## Table of band gaps, crystals of three elements

For 12 crystals of three elements I calculated band gaps with PBE0@PBE. The runs were done in GPAW, and the results are in the table. All calculations use structures relaxed previously with PBE+D3(BJ). Mean atomic mass comes from the formula alone, not from the calculations.

```
crystal,mean atomic mass (u),band gap (eV)
CdSbSe3 (C2/m),94,1.78
InSeBr (Pnma),91,2.63
In2PI (R3m),97,2.01
TaBiF8 (Cmmm),54,5.75
Mo2SeS3 (Pm),61,1.90
W2Se3S (Pmn2_1),106,1.93
W2SeS3 (Pm),90,2.02
NbSbF8 (Cmmm),37,4.43
Al4Se3S (P3m1),47,2.61
GeSnF8 (C2/m),34,6.52
WTeSe (P6_3mc),130,1.72
ZrSeS (P3m1),67,1.94
```

- Sorting by mean atomic mass roughly reverses the order by band gap, with a higher mean atomic mass usually meaning a smaller band gap.
- The tendency breaks for InSeBr and Mo2SeS3. Although the mean atomic mass of InSeBr (91 u) is higher than that of Mo2SeS3 (61 u), the band gap of InSeBr (2.63 eV) is larger than that of Mo2SeS3 (1.90 eV).
- Another case of this kind concerns W2Se3S and CdSbSe3. Of the two, W2Se3S has the higher mean atomic mass, 106 u as opposed to 94 u, whereas its band gap is larger: 1.93 eV against 1.78 eV for CdSbSe3.